For 12 crystals that contain thorium we calculated maximum zone-centre phonon frequency without LO shift and minimum optical phonon frequency with PET-OMat-S, using UPET, and collected the results in the table.

\begin{tabular}{lrr}
\hline
crystal & max. phonon at Γ, no LO shift (cm⁻¹) & min. optical phonon at Γ (cm⁻¹) \\
\hline
ThAl8Ni4 (I4/mmm) & 368 & 84.92 \\
ThPt2Ge2 (P4/nmm) & 243 & 19.35 \\
ThPtPb (P-62m) & 129 & 22.58 \\
ThAl2Au2 (P4/nmm) & 332 & 57.91 \\
ThPt2Ge2 (I4/mmm) & 249 & -53.18 \\
Th2In (I4/mcm) & 168 & 52.41 \\
ThRu3Si2 (P6/mmm) & 426 & 13.59 \\
ThPt2Si2 (I4/mmm) & 393 & 51.54 \\
ThAl8Pd4 (I4/mmm) & 375 & 43.29 \\
ThPt5 (P6/mmm) & 225 & 17.34 \\
ThSi (P6\_3/mmc) & 250 & 61.58 \\
ThNiPb (P-62m) & 155 & 43.75 \\
\hline
\end{tabular}

For these crystals, the minimum optical phonon frequency and the maximum zone-centre phonon frequency without LO shift show no evident connection. ThAl8Ni4 tops the table in minimum optical phonon frequency with 84.92 cm⁻¹, while ThPt2Ge2 (I4/mmm) comes last with -53.18 cm⁻¹.

Negative values in the phonon table should be read as imaginary frequencies. If one appears, the structure as set up here is not stable.